The table lists the volume per atom, density and density of states near the Fermi level of 7 crystals of space group Amm2, calculated with PBE in the unnamed code. The mean atomic mass follows directly from each formula and is not a calculated quantity.

```
crystal,volume per atom (Å³),density (g/cm³),DOS within 0.2 eV of the Fermi level (states/eV per atom),mean atomic mass (u)
ZrHf3P3C,16.80,9.04,0.342,91
TaNb2C3,11.63,9.59,0.825,67
HfTiSi4,15.39,6.09,0.237,56
TiAl4Mo,15.54,4.48,0.659,42
TiVSi4,13.71,4.26,0.527,35
Zr2VCoH6,8.39,5.91,0.441,30
SiC,11.07,3.01,0.264,20
```

Of all entries, ZrHf3P3C has the largest volume per atom, at 16.80 Å³. Zr2VCoH6 has the smallest, at 8.39 Å³. Where the volume per atom is larger, the mean atomic mass is mostly higher too. TiAl4Mo and TaNb2C3 depart from this. TiAl4Mo has the larger volume per atom (15.54 Å³ against 11.63 Å³), yet its mean atomic mass is lower (42 u against 67 u). For the 3 entries that contain titanium, the mean volume per atom comes to 14.88 Å³. For the rest it is 11.97 Å³.